Table of density of states near the Fermi level and substitution energy for point defects in crystals that contain silicon

Below are the density of states near the Fermi level and substitution energy of 9 point defects in crystals that contain silicon. All values were calculated with PBE using CP2K 2026.2.

```
crystal    crystal structure                                                              defect  DOS within 0.4 eV of the Fermi level (states/eV per atom)  substitution energy (eV)
NiSi2               fluorite                                          Sb-doped, cell of 24 atoms                                                      0.315                       2.0
ZrSi2                   Cmcm                                          Hf-doped, cell of 30 atoms                                                      0.248                       0.1
TiCoNiSi3                R3m  Mo-doped, −1% biaxial strain in the (0001) plane, cell of 24 atoms                                                      0.261                       0.6
MoSiC2                P6_3mc                                          Sb-doped, cell of 32 atoms                                                      0.476                       3.3
Co4NiSi10               C2/m                                          Au-doped, cell of 30 atoms                                                      0.248                       1.9
SiGe6C                  P3m1                                           P-doped, cell of 32 atoms                                                      0.143                      -0.1
TiSi                    Pnma                                          Ni-doped, cell of 32 atoms                                                      0.498                       2.2
LaSi2               I4_1/amd                                          Lu-doped, cell of 30 atoms                                                      0.460                       0.9
TaSiGe                P3_212                                          Sn-doped, cell of 27 atoms                                                      0.350                       4.4
```

Ni-doped TiSi comes out on top for density of states near the Fermi level with 0.498 states/eV per atom, while P-doped SiGe6C sits at the bottom with 0.143 states/eV per atom. On the whole, the density of states near the Fermi level follows the substitution energy upward, although some crystals may not fit the trend. A case that breaks the pattern is Sb-doped NiSi2 next to Lu-doped LaSi2. Its substitution energy is higher, 2.0 eV compared with 0.9 eV, and still its density of states near the Fermi level is lower, 0.315 states/eV per atom compared with 0.460 states/eV per atom. Likewise, Sn-doped TaSiGe has a higher substitution energy than Ni-doped TiSi (4.4 eV and 2.2 eV), while its density of states near the Fermi level is lower, with 0.350 states/eV per atom for Sn-doped TaSiGe and 0.498 states/eV per atom for Ni-doped TiSi.